For 18 crystals that contain selenium, the shear modulus and band gap were calculated with r2SCAN. The calculations were run in VASP, and the results are collected in the table below. Unlike the other columns, the mean atomic mass comes from the formula alone.

```
crystal             shear modulus (GPa)  band gap (eV)  mean atomic mass (u)
Al2CuPSe2 (I-4m2)                  36.4            1.3                    51
MgSe (R3m)                         17.8            3.4                    52
Ga4Si2SeS (I-4)                    39.5            1.5                    56
VSe (Cmcm)                         51.7            1.1                    65
Al2CdSe4 (spinel)                  29.1            2.0                    69
Ga4Te2SeS3 (Cm)                    21.1            2.3                    71
In4SeC2S (I-4)                     38.4            0.8                    74
Cd3Se2S (I-4m2)                    15.7            1.1                    88
Cd6Se5S (R3)                       15.2            1.2                    92
Cd2HgSeS2 (P3m1)                   15.6            0.4                    95
In2Ag2TeSe3 (C2)                   13.8            0.4                   101
WSe3 (P6/mmm)                      33.0            0.0                   105
In2CuBiSe2 (I-4m2)                 18.4            0.0                   110
Lu2SeS (P4/mmm)                    40.5            0.0                   115
OsSe2 (Pnnm)                      101.9            0.5                   116
SnPb2Se3 (P-3m1)                   30.4            0.3                   128
CdHg2Te2Se (P3m1)                  13.3            0.0                   141
Pb4Te3Se (Pmmm)                    26.7            0.7                   161
```

No clear trend connects the shear modulus with the mean atomic mass here. The shear modulus ranges from 13.3 GPa for CdHg2Te2Se to 101.9 GPa for OsSe2. Calculations of this kind do not show whether all of these crystals can be made. Some of them exist only on paper.